### Table of mean nearest-neighbour distance and surface energy for films that contain barium

The mean nearest-neighbour distance and surface energy shown here for 11 films that contain barium come from PET-MAD-S 1.6 calculations run in UPET 0.3.1.

```
crystal          crystal structure    film  mean nearest-neighbour distance (Å)  surface energy (J/m²)
K5Ba2Sb3(100)               I4/mmm   5.8 Å                               3.4707                  0.267
BaAg2As2(100)               I4/mmm   6.7 Å                               2.7507                  0.826
BaTe(110)                rock salt  19.7 Å                               3.4507                  0.586
Ba2ZrS4(100)                I4/mmm   9.9 Å                               2.6696                  0.506
BaClF(100)                  P4/nmm  10.9 Å                               2.7712                  0.519
BaSrI2F2(11-20)               R-3m   8.5 Å                               2.8538                  0.100
Ba2LaNbO6(010)                C2/m  12.3 Å                               2.1573                  1.115
Ba2PdO3(100)                  Immm   9.7 Å                               2.2017                  1.283
BaPdAs(11-20)                P-6m2  10.8 Å                               2.7421                  0.843
BaZn2As2(101)               I4/mmm   3.9 Å                               2.5823                  0.596
BaPtSb(11-20)                P-6m2   4.6 Å                               2.8055                  0.676
```

Of all entries, K5Ba2Sb3(100) has the largest mean nearest-neighbour distance, at 3.4707 Å, and Ba2LaNbO6(010) the smallest, at 2.1573 Å. Where the mean nearest-neighbour distance is larger, the surface energy tends to be lower.

One exception is BaPtSb(11-20): its mean nearest-neighbour distance is larger than that of Ba2ZrS4(100) (2.8055 Å against 2.6696 Å), yet its surface energy is higher (0.676 J/m² against 0.506 J/m²). Another such case involves BaAg2As2(100) and BaZn2As2(101). Although the mean nearest-neighbour distance of BaAg2As2(100) (2.7507 Å) is larger than that of BaZn2As2(101) (2.5823 Å), the surface energy of BaAg2As2(100) is higher, at 0.826 J/m² compared with 0.596 J/m². The mean nearest-neighbour distance of BaSrI2F2(11-20) is 2.8538 Å, close to the 2.8055 Å of BaPtSb(11-20), yet the surface energy is 0.100 J/m² against 0.676 J/m².